# The defect formation energy, outward shift of the neighbours and maximum shift of a host atom of tin vacancies

Below you will find 10 tin vacancies. Their defect formation energy, outward shift of the neighbours and maximum shift of a host atom were calculated with MACE-MPA-0, and MACE 0.3.16 was the program used.

| crystal | crystal structure | defect | defect formation energy (eV) | mean outward shift of neighbours (Å) | max. shift of a host atom (Å) |
|---|---|---|---|---|---|
| Si6SnPb | R3m | Sn vacancy, cell of 31 atoms | 0.482 | -0.5 | 1.3 |
| Si3Ge5Sn2 | R3m | Sn vacancy (site 1 of 2), cell of 29 atoms | 0.728 | -0.7 | 2.2 |
| Sn2SeS3 | Imm2 | Sn vacancy (next to 4 S and 2 Se), cell of 23 atoms | 3.625 | 0.1 | 1.0 |
| Si7Sn | P-43m | Sn vacancy, cell of 63 atoms | 1.846 | -0.4 | 0.4 |
| SiSnC2 | P-4m2 | Sn vacancy, cell of 31 atoms | 2.373 | 0.1 | 0.2 |
| Ge5Sn | P2/m | Sn vacancy, cell of 23 atoms | 1.798 | -0.4 | 0.5 |
| GeSnO4 | Pnc2 | Sn vacancy, cell of 23 atoms | 10.490 | 0.1 | 0.3 |
| Zr2SnC | P6_3/mmc | Sn vacancy, cell of 31 atoms | 2.143 | 0.0 | 0.0 |
| ZrTiSn2S8 | C2/m | Sn vacancy, cell of 23 atoms | 2.385 | -0.2 | 0.9 |
| Li4Au2SiSn | R3m | Sn vacancy, cell of 31 atoms | 1.130 | -0.1 | 0.7 |

Looking down the column, the Sn vacancy in GeSnO4 has the highest defect formation energy in the table (10.490 eV), while the Sn vacancy in Si6SnPb has the lowest (0.482 eV). Next, compare defect formation energy and outward shift of the neighbours. In this table, a higher defect formation energy usually goes along with a larger outward shift of the neighbours. Not every pair follows it. Compare the Sn vacancy in Si7Sn and the Sn vacancy in Li4Au2SiSn: the defect formation energy of the Sn vacancy in Si7Sn is 1.846 eV, that of the Sn vacancy in Li4Au2SiSn is 1.130 eV, but for the outward shift of the neighbours we find -0.4 Å for the Sn vacancy in Si7Sn and -0.1 Å for the Sn vacancy in Li4Au2SiSn, so the outward shift of the neighbours of the Sn vacancy in Si7Sn is smaller. On average, the defect formation energy is 1.312 eV for the 5 crystals that contain silicon and 4.088 eV for the remaining ones. Keep in mind that the defects are neutral and that their energies are given for exchange of atoms with the pure elements.